Calculated electron affinity and layer spacing for sheets that contain selenium

For 9 sheets that contain selenium, we calculated the electron affinity and layer spacing with PBE+D3(BJ), running the unnamed code. Here is what came out.

```
crystal                             form  electron affinity (eV)  layer spacing (Å)
SnSe2                           3 layers                     5.3             6.0206
Sn2SeS3                         3 layers                     5.2             5.9091
TiPtSnSe6                       3 layers                     4.9             5.7861
ZnCd3Se4                        3 layers                     4.6             4.7899
WMoSe2S2                        5 layers                     4.1             6.2776
MoSe2                           4 layers                     4.1             6.3752
WMoSe4                          5 layers                     4.0             6.3928
GaSe       turned 180°, Se over a hollow                     4.0             7.9044
WSe2                            4 layers                     3.8             6.4221
```

None of the other crystals reaches the layer spacing of GaSe, which is 7.9044 Å, and none goes below that of ZnCd3Se4, which is 4.7899 Å. On the whole, the layer spacing goes down as the electron affinity goes up, although some crystals may not fit the trend. A case that breaks the pattern is SnSe2 next to ZnCd3Se4. Its electron affinity is larger, 5.3 eV compared with 4.6 eV, and still its layer spacing is larger, 6.0206 Å compared with 4.7899 Å.